Films that contain arsenic: surface energy and mean nearest-neighbour distance

This page gathers surface energy and mean nearest-neighbour distance for 9 films that contain arsenic. None of these numbers are measured. They come from PET-OMat-S calculations run in UPET 0.3.1.

```
crystal	crystal structure	film	surface energy (J/m²)	mean nearest-neighbour distance (Å)
AlGaBAs3(11-20)	P3m1	3.8 Å	0.389	2.2167
NiSiAs(110)	half-Heusler	3.9 Å	0.671	2.3079
Al2GaAs3(100)	I-4m2	10.0 Å	0.666	2.4663
ZrNi4As2(001)	P4_2/mnm	9.3 Å	1.598	2.4024
Sn4As3(10-11)	R-3m	10.7 Å	0.431	2.7626
AlGaInAs3(010)	Imm2	6.2 Å	0.586	2.5197
CoAuAs2(10-10)	P-3m1	10.0 Å	0.571	2.4208
Mo5As4(110)	I4/m	13.5 Å	0.830	2.5271
Al2Ga3As5(11-20)	R3m	6.0 Å	0.648	2.4690
```

Sorting by mean nearest-neighbour distance does not bring any clear order into surface energy for this set. The mean nearest-neighbour distance of ZrNi4As2(001) (2.4024 Å) is very close to that of CoAuAs2(10-10) (2.4208 Å). Their surface energy, 1.598 J/m² and 0.571 J/m², is clearly different. ZrNi4As2(001) comes out on top in surface energy, at 1.598 J/m², while AlGaBAs3(11-20) sits at the bottom with 0.389 J/m².